Calculated formation energy and mean nearest-neighbour distance of crystals that contain aluminium

We calculate the formation energy and mean nearest-neighbour distance of 9 crystals that contain aluminium with PBE in VASP, and the table below gives the results.

```
crystal       structure  formation energy (eV/atom)  mean nearest-neighbour distance (Å)
AlBi3O6              Cm                      -1.520                               2.0807
TiAlCu             I4mm                      -0.292                               2.6238
AlIn3Sb4           Pmm2                      -0.129                               2.7862
AlGa2In3Sb6        P3m1                      -0.110                               2.7615
MgAl3B8            Pmmm                      -0.102                               1.9532
LaAl3Pd            I4mm                      -0.717                               2.6540
Al2In3BAs6           Cm                      -0.135                               2.4030
Al4Ga2Sb4AsP       P3m1                      -0.233                               2.5614
AlGa2InSb4           Pm                      -0.137                               2.7123
```

The mean nearest-neighbour distance does not follow the formation energy in any clear way in this set. MgAl3B8 gives the smallest mean nearest-neighbour distance we find in this table, 1.9532 Å, while AlIn3Sb4 gives the largest mean nearest-neighbour distance, 2.7862 Å. The results say nothing about whether all of these crystals can be made. Some of them exist only on paper.